The following 10 crystals of four elements were calculated with rSCAN in VASP. The table gives their density of states near the Fermi level, net spin moment per atom and degree of spin polarisation near the Fermi level. Before the present calculations, each structure was relaxed with PBE. The mean atomic mass is computed from the formula and is not an output of the calculations.

```
crystal     structure  mean atomic mass (u)  DOS within 0.2 eV of the Fermi level (states/eV per atom)  net moment per atom (μB)  degree of spin polarisation (%)
TaFePb2O6        Pmm2                 74.72                                                      0.083                       0.5                             48.8
TiAlCoNi         P4mm                 48.12                                                      0.448                       0.3                             38.0
SrCaRu2O6      P4/mmm                 42.58                                                      0.238                       0.4                             65.3
ZnCoNiSn         P4mm                 75.43                                                      0.457                       0.3                              8.7
LaMnSbO        P4/nmm                 82.90                                                      0.395                       1.1                             43.2
MnFeCo2Ni4       Pmm2                 57.93                                                      0.658                       1.6                             56.1
Ba2LaIrO6         R-3                 70.18                                                      0.334                       0.2                            100.0
CrCoCl2F2        Cmmm                 36.64                                                      0.636                       0.2                            100.0
Ba2HfVO6       P4/mmm                 60.01                                                      0.205                       0.1                            100.0
ZrHfCr3N5        Imm2                 49.57                                                      0.252                       0.8                              5.0
```

The density of states near the Fermi level and the mean atomic mass show no clear relation in this table. The density of states near the Fermi level ranges from 0.083 states/eV per atom for TaFePb2O6 to 0.658 states/eV per atom for MnFeCo2Ni4.